## Table of degree of spin polarisation near the Fermi level and net spin moment per atom for crystals that contain oxygen

Here are the degree of spin polarisation near the Fermi level and net spin moment per atom of 11 crystals that contain oxygen, as obtained from TPSS calculations with VASP. These runs start from structures that had already been relaxed with PBE. The mean atomic mass column needs no calculation, since it is fixed by the formula.

```
crystal	degree of spin polarisation (%)	net moment per atom (μB)	mean atomic mass (u)
Ba2CaOsO6 (Fm-3m)	91	0.20	60.10
BaRu2PbO6 (Imm2)	67	0.40	64.27
TiCrPb2O6 (P4/mmm)	100	0.20	61.03
Lu2VCrO6 (P4/mmm)	46	0.47	54.89
NbRuPb2O6 (P4/mmm)	67	0.11	70.44
La2VCrO6 (P4/mmm)	72	0.50	47.68
SrCaFe2O6 (P4/mmm)	30	0.69	33.54
BaSrRu2O6 (Imm2)	71	0.40	52.31
La2FeBiO6 (P-6m2)	3	0.44	63.86
Sc2AlFeO6 (Fm-3m)	99	0.10	26.87
Fe4S3O3 (R32)	4	1.05	36.76
```

There is a tendency for the degree of spin polarisation near the Fermi level to be lower where the net spin moment per atom is larger. Compare La2VCrO6 with BaRu2PbO6: at 0.50 μB against 0.40 μB, the net spin moment per atom of La2VCrO6 is larger, while its degree of spin polarisation near the Fermi level of 72 % is higher than the 67 % of BaRu2PbO6. La2FeBiO6 sits at the low end with a degree of spin polarisation near the Fermi level of 3 %, and TiCrPb2O6 at the high end with 100 %.